Calculated Poisson's ratio, estimated Vickers hardness and volume per atom of crystals of space group P-4m2

Values of Poisson's ratio, estimated Vickers hardness and volume per atom are given for 8 crystals of space group P-4m2. All were obtained from PBEsol calculations performed with CP2K.

```
crystal  Poisson's ratio  estimated Vickers hardness (GPa)  volume per atom (Å³)
SiC3              0.1396                                40                  8.02
SiGe3             0.2096                                 8                 22.78
Si7Ge             0.2232                                 9                 20.65
Si7Sn             0.2357                                 8                 21.96
SiSn3             0.2571                                 4                 32.27
Al2SbAs           0.2615                                 5                 26.68
In2AsP            0.2940                                 4                 27.31
In2AsN            0.3597                                 4                 21.60
```

Where the Poisson's ratio is higher, the estimated Vickers hardness is mostly lower. Although Si7Ge has a higher Poisson's ratio than SiGe3 (0.2232 and 0.2096), its estimated Vickers hardness of 9 GPa is higher than the 8 GPa of SiGe3. The 5 crystals that contain silicon have a mean Poisson's ratio of 0.2130, the others a mean of 0.3051.